**Point defects in crystals that contain silicon: distance to the site's neighbours, gap between filled and empty levels, change in volume per atom and maximum atomic spin moment**

The calculations cover 6 point defects in crystals that contain silicon. They were run with PBE in VASP. The table collects the resulting distance to the site's neighbours, gap between filled and empty levels, change in volume per atom and maximum atomic spin moment.

| crystal | crystal structure | defect | mean distance to neighbours (Å) | gap between filled and empty levels (eV) | change in volume (%) | max. spin moment of an atom (μB) |
|---|---|---|---|---|---|---|
| Ge2SiN4 | I-42d | V-doped, cell of 28 atoms | 1.87 | 0.51 | 2.2 | 0.898 |
| NaGaSi2O6 | C2/c | 12.5% Sb | 2.02 | 0.17 | 6.9 | 0.222 |
| SiO2 | C2 | 25% Ag | 1.99 | 0.09 | -3.3 | 0.299 |
| Ca2SiCO6 | R32 | 12.5% Na | 2.49 | 0.00 | 1.5 | 0.098 |
| HfSiO4 | P6_3mc | 25% In | 2.05 | 0.00 | -2.5 | 0.240 |
| Si3N4 | I-43d | B-doped, cell of 28 atoms | 1.61 | 0.00 | -2.5 | 0.074 |

A larger gap between filled and empty levels usually means a larger maximum atomic spin moment in this table. The link is a tendency, not an exact one. An exception appears with NaGaSi2O6 with 12.5% Sb and SiO2 with 25% Ag. Of the two, NaGaSi2O6 with 12.5% Sb has the larger gap between filled and empty levels: 0.17 eV versus 0.09 eV. Its maximum atomic spin moment, however, is smaller: 0.222 μB versus 0.299 μB.